Table of effective electron mass and effective hole mass for crystals that contain tungsten

For 9 crystals that contain tungsten, effective electron mass and effective hole mass as calculated with PBE using CP2K 2026.2. Geometries come from a relaxation with PBE+D3(BJ). Unlike the other columns, mean atomic mass follows directly from the formula.

| crystal | structure | electron mass (mₑ) | mean atomic mass (u) | hole mass (mₑ) |
|---|---|---|---|---|
| WMoO4 | P-6m2 | 0.639 | 57.3 | 0.505 |
| WMo3S8 | P-6m2 | 0.589 | 60.7 | 0.692 |
| WMoS4 | P-6m2 | 0.568 | 68.0 | 0.668 |
| WS2 | P6_3/mmc | 0.508 | 82.7 | 0.621 |
| WMoSe2S2 | P3m1 | 0.544 | 83.6 | 0.806 |
| W2SeS3 | P3m1 | 0.500 | 90.5 | 0.667 |
| W4Se3S5 | P3m1 | 0.539 | 94.4 | 0.941 |
| WMoTe2Se2 | Imm2 | 0.501 | 115.5 | 1.145 |
| W4TeSe7 | P3m1 | 0.498 | 118.0 | 1.111 |

WMoO4 tops the table in effective electron mass with 0.639 mₑ, and W4TeSe7 comes last with 0.498 mₑ. On the whole, the larger the effective electron mass, the lower the mean atomic mass. Against the trend, WMoSe2S2 has a larger effective electron mass than WS2, 0.544 mₑ against 0.508 mₑ, while its mean atomic mass of 83.6 u is higher than the 82.7 u of WS2. Effective electron mass hardly separates W2SeS3 and W4TeSe7 (0.500 mₑ, 0.498 mₑ), but mean atomic mass does (90.5 u, 118.0 u).